**On the formation energy and volume per atom of crystals of space group Pnma**

The following table gathers calculated formation energy and volume per atom for 12 crystals of space group Pnma. The calculations were performed in VASP 6.6.1 at the PBE level. The column giving the mean atomic mass is derived from the formula, not from the calculations.

| crystal | mean atomic mass (u) | formation energy (eV/atom) | volume per atom (Å³) |
|---|---|---|---|
| LuInO3 | 67.6 | -2.55 | 12.9 |
| In2SiO5 | 42.2 | -2.00 | 13.9 |
| TiCoP | 45.9 | -1.16 | 12.2 |
| TiNiP | 45.8 | -1.08 | 12.5 |
| ZrCrP | 58.1 | -0.95 | 15.0 |
| HfMoSi | 100.8 | -0.70 | 16.6 |
| PrGaNi | 89.8 | -0.54 | 19.5 |
| NbCoAs | 75.6 | -0.52 | 14.2 |
| DyGaCo | 97.1 | -0.50 | 17.8 |
| VSiP3 | 34.4 | -0.22 | 17.4 |
| Ca3InNi3 | 58.7 | -0.21 | 21.3 |
| DyMn2Ge | 86.3 | -0.18 | 17.6 |

On the whole, crystals with a higher formation energy also have a larger volume per atom, though the tendency is not without exceptions. Compare VSiP3 with PrGaNi: the formation energy is higher for VSiP3 (-0.22 eV/atom, against -0.54 eV/atom), whereas the volume per atom is smaller (17.4 Å³, against 19.5 Å³). At 21.3 Å³, the volume per atom of Ca3InNi3 is the largest in the table, whereas that of TiCoP, at 12.2 Å³, is the smallest.